Using VASP 6.6.1 and PBE, we calculated the maximum zone-centre phonon frequency without LO shift, minimum optical phonon frequency and formation energy of 8 crystals that contain tantalum, and the table that follows lists them for each crystal.

```
crystal                    max. phonon at Γ, no LO shift (cm⁻¹)  min. optical phonon at Γ (cm⁻¹)  formation energy (eV/atom)
TaCu (P4/nmm)                                            193.71                              107                      0.1472
Ta3SiGe4 (P-43m)                                         288.76                              -32                      0.8669
Ta2SiGe (Pmmm)                                           344.72                              -91                     -0.1280
HfTaSi (Fmmm)                                            381.71                              107                     -0.6497
LiTaS3 (R3c)                                             447.86                               49                     -0.9647
TaCdO3 (cubic perovskite)                                516.91                               56                     -1.9915
TaPb2BiO6 (Fm-3m)                                        801.83                             -208                     -1.6410
TaSbO5 (C2/m)                                            941.10                              -28                     -2.0450
```

As a rule, though not without exceptions, the crystals whose formation energy is higher are those whose maximum zone-centre phonon frequency without LO shift is lower. You can see an exception in Ta3SiGe4 and TaCu: Ta3SiGe4 has the higher formation energy of the two, 0.8669 eV/atom compared with 0.1472 eV/atom, and still its maximum zone-centre phonon frequency without LO shift (288.76 cm⁻¹) is higher than that of TaCu (193.71 cm⁻¹).

The phonon table follows the common convention of printing imaginary frequencies as negative numbers. A structure with one or more of them is not stable in the form that was calculated.